## Calculated change in volume per atom and distance to the site's neighbours of point defects in crystals that contain sulfur

Calculations with PET-MAD-S 1.6 in UPET were performed for 11 point defects in crystals that contain sulfur, and the resulting change in volume per atom and distance to the site's neighbours are collected in the table below.

\begin{tabular}{lrrrr}
\hline
crystal & crystal structure & defect & change in volume (\%) & mean distance to neighbours (Å) \\
\hline
ZrHfGe2S8 & P422 & 12.5\% N & -5.49 & 1.844 \\
Zr2CS & P6\_3/mmc & 25\% Hf & -1.05 & 2.281 \\
InAgS2 & I-42d & 12.5\% Zn & -1.10 & 2.393 \\
PdS & P4\_2/m & Se-doped, cell of 32 atoms & 0.86 & 2.431 \\
BaTaS3 & P6\_3/mmc & 25\% Nb & 0.08 & 2.498 \\
Cu3AsS4 & Pmn2\_1 & Cl-doped, cell of 32 atoms & 1.39 & 2.513 \\
SiPbS3 & R3c & 25\% Bi & 0.72 & 2.559 \\
CdS & zinc blende & Se-doped, cell of 32 atoms & 0.78 & 2.635 \\
SnS2 & Fd-3m & Bi-doped, cell of 24 atoms & 2.81 & 2.777 \\
Cd2SeS & R-3m & 14.3\% Cl & 0.63 & 2.915 \\
CaPbS2 & R-3m & Bi-doped, cell of 28 atoms & 2.78 & 3.061 \\
\hline
\end{tabular}

The largest change in volume per atom in the table is found for Bi-doped SnS2 (2.81 %), the smallest for ZrHfGe2S8 with 12.5% N (-5.49 %). Crystals with a larger change in volume per atom mostly have a larger distance to the site's neighbours as well. Cl-doped Cu3AsS4 and Cd2SeS with 14.3% Cl run against this tendency. Although Cl-doped Cu3AsS4 has the larger change in volume per atom (1.39 %, compared with 0.63 % for Cd2SeS with 14.3% Cl), its distance to the site's neighbours of 2.513 Å is smaller than the 2.915 Å of Cd2SeS with 14.3% Cl. The tendency is also not followed by Se-doped PdS and SiPbS3 with 25% Bi. For Se-doped PdS, the change in volume per atom (0.86 %) is larger than for SiPbS3 with 25% Bi (0.72 %), but the distance to the site's neighbours (2.431 Å) is smaller than for SiPbS3 with 25% Bi (2.559 Å).